Point defects in crystals that contain gallium, outward shift of the neighbours and maximum shift of a host atom

Calculated outward shift of the neighbours and maximum shift of a host atom for 10 point defects in crystals that contain gallium (PBEsol, VASP).

<table>
<tr><th>crystal</th><th>crystal structure</th><th>defect</th><th>mean outward shift of neighbours (Å)</th><th>max. shift of a host atom (Å)</th></tr>
<tr><td>AlGaInSb3</td><td>P3m1</td><td>In vacancy, cell of 23 atoms</td><td>-0.46</td><td>0.5</td></tr>
<tr><td>AlGa3Sb2As2</td><td>Pmm2</td><td>Ga vacancy (site 2 of 4), cell of 31 atoms</td><td>-0.39</td><td>0.4</td></tr>
<tr><td>MgGaN</td><td>P4/nmm</td><td>Ga-on-Mg antisite, cell of 24 atoms</td><td>-0.07</td><td>0.1</td></tr>
<tr><td>Ga3AsP2</td><td>P-4m2</td><td>P-on-As antisite, cell of 24 atoms</td><td>-0.06</td><td>0.1</td></tr>
<tr><td>Al2GaAs3</td><td>I-4m2</td><td>Al-on-Ga antisite, cell of 30 atoms</td><td>0.00</td><td>0.0</td></tr>
<tr><td>GaAlP2</td><td>R3m</td><td>P-on-Al antisite, cell of 28 atoms</td><td>0.03</td><td>0.1</td></tr>
<tr><td>GaP</td><td>zinc blende</td><td>Ga-on-P antisite, cell of 32 atoms</td><td>0.06</td><td>0.1</td></tr>
<tr><td>GaAs</td><td>zinc blende</td><td>As-on-Ga antisite, cell of 32 atoms</td><td>0.13</td><td>0.1</td></tr>
<tr><td>GaInSb2</td><td>P-4m2</td><td>Sb-on-Ga antisite, cell of 32 atoms</td><td>0.25</td><td>0.3</td></tr>
<tr><td>GaIn3AsN3</td><td>P3m1</td><td>Ga vacancy, cell of 31 atoms</td><td>0.30</td><td>0.7</td></tr>
</table>

The Ga vacancy in GaIn3AsN3 has the largest outward shift of the neighbours, at 0.30 Å. The In vacancy in AlGaInSb3 has the smallest, at -0.46 Å. In this table the maximum shift of a host atom and the outward shift of the neighbours show no clear relation. Split by whether they contain aluminium: 4 crystals do, with a mean outward shift of the neighbours of -0.21 Å, and the rest average 0.10 Å.